## Crystals of space group P-4m2 that contain cadmium and their calculated elastic constant C13 and lattice parameter a

PET-OMAD-S calculations with UPET were performed for 12 crystals of space group P-4m2 that contain cadmium, and the resulting elastic constant C13 and lattice parameter a are given in the table.

```
crystal     C13 (GPa)  a (Å)
HgCdTe2         35.16  4.607
Cd3HgTe4        35.34  4.600
ZnCd3Te4        36.23  4.507
Cd4Te3Se        37.09  4.524
Li3MgCd4        41.51  4.684
HgCdSe2         45.33  4.324
ZnCd2HgSe4      47.28  4.213
ZnCdSe2         47.97  4.122
CdHgS2          53.80  4.144
ZnCd2HgS4       56.02  4.024
ZnCd3S4         56.50  4.018
ZnCdO2         113.67  3.360
```

As a general tendency, crystals whose elastic constant C13 is higher have a smaller lattice parameter a. This tendency is not followed by Li3MgCd4 and Cd3HgTe4. Although the elastic constant C13 of Li3MgCd4 is higher (41.51 GPa against 35.34 GPa), its lattice parameter a of 4.684 Å is larger than the 4.600 Å of Cd3HgTe4.